Here we look at 15 crystals of space group Pnma. The table shows their density and volume per atom. We calculated these values with PBEsol, using the unnamed plane-wave code. The mean atomic mass was not computed by the program. It is simply worked out from the formula.

| crystal | density (g/cm³) | volume per atom (Å³) | mean atomic mass (u) |
|---|---|---|---|
| Rb | 1.61 | 88.0 | 85.47 |
| Cs2Se | 4.49 | 42.5 | 114.93 |
| Bi2S3 | 7.04 | 24.3 | 102.83 |
| GeSe | 5.72 | 22.0 | 75.80 |
| HfSi | 10.28 | 16.7 | 103.29 |
| RhGe | 9.82 | 14.8 | 87.77 |
| Nb2C | 7.95 | 13.8 | 65.94 |
| Rh2Ge | 11.26 | 13.7 | 92.82 |
| RhSi | 8.06 | 13.5 | 65.50 |
| Rh2Si | 9.99 | 13.0 | 77.97 |
| CaF2 | 3.54 | 12.2 | 26.02 |
| SiC | 2.82 | 11.8 | 20.05 |
| AlO2 | 3.07 | 10.6 | 19.66 |
| TiB | 4.68 | 10.4 | 29.34 |
| MgO2 | 3.19 | 9.8 | 18.77 |

Let us start with the volume per atom. Rb has the largest volume per atom in the table, at 88.0 Å³. MgO2 has the smallest, at 9.8 Å³. The mean atomic mass and the volume per atom tend to move together. Where the mean atomic mass is higher, the volume per atom is usually larger too. A few crystals may not follow this.

The trend has exceptions, and HfSi and Rb are one example. HfSi has a higher mean atomic mass than Rb (103.29 u versus 85.47 u). Still, the volume per atom of HfSi is smaller (16.7 Å³ versus 88.0 Å³). Likewise, Rh2Ge and GeSe do not fit the tendency. The mean atomic mass of Rh2Ge, 92.82 u, is higher than the 75.80 u of GeSe. Even so, Rh2Ge has the smaller volume per atom. Its value is 13.7 Å³, while GeSe has 22.0 Å³.